# Volume per atom and effective hole mass of crystals that contain sulfur

The volume per atom and effective hole mass in this table were calculated for 11 crystals that contain sulfur with r2SCAN. The calculations were run in the unnamed code. The mean atomic mass is not a result of the calculations but follows directly from the formula.

```
crystal         structure  mean atomic mass (u)  volume per atom (Å³)  hole mass (mₑ)
Cd5Te2SeS2            R3m                 96.03                29.829           0.236
Pb3SeS2            I4/mmm                127.45                27.620           0.148
Ba2MgS3             P-3m1                 65.86                27.395           0.589
Zn4Cd8Te4Se3S5         P1                 86.18                27.154           0.343
Ca2Mg4Te5S           C2/m                 70.62                26.783           0.383
Zr2CdPbS6            Pmm2                 69.44                26.725           0.828
CdS                P6_3mc                 72.23                25.390           0.376
BaCdSO               Cmcm                 74.45                21.783           0.722
Be3CdTe2S2            R3m                 57.35                21.211           0.373
CdCu2SiSe2S2         Fmm2                 61.21                20.674           0.458
Li3PS4              I-42m                 22.50                19.537           1.379
```

Crystals with a higher mean atomic mass mostly have a smaller effective hole mass. Not every pair follows the pattern. For BaCdSO and Be3CdTe2S2, the mean atomic masses are 74.45 u and 57.35 u, so BaCdSO has the higher mean atomic mass, yet the effective hole masses are 0.722 mₑ and 0.373 mₑ, and the effective hole mass of BaCdSO is the larger one. Averaged over the 4 crystals that contain selenium, the effective hole mass is 0.296 mₑ, compared with 0.664 mₑ for the rest. The effective hole mass is largest for Li3PS4 and smallest for Pb3SeS2, with values of 1.379 mₑ and 0.148 mₑ.